Crystals of two elements: minimum direct gap and effective electron mass

This table gives minimum direct gap and effective electron mass for 7 crystals of two elements, all values calculated with GLLB-SC in GPAW 26.7.0. Structures had previously been relaxed with r2SCAN.

| crystal | structure | minimum direct gap (eV) | electron mass (mₑ) |
|---|---|---|---|
| NaI | rock salt | 6.7 | 0.31 |
| K2S | antifluorite | 6.2 | 0.46 |
| AlP | zinc blende | 4.7 | 0.33 |
| SiS2 | P6_222 | 3.6 | 0.35 |
| GaP | zinc blende | 3.0 | 0.32 |
| HgSe | P3_121 | 1.9 | 0.63 |
| Sn3N4 | I-43d | 1.1 | 0.12 |

The table shows no clear relation between minimum direct gap and effective electron mass. NaI has the largest minimum direct gap in the table, at 6.7 eV, and Sn3N4 the smallest, at 1.1 eV.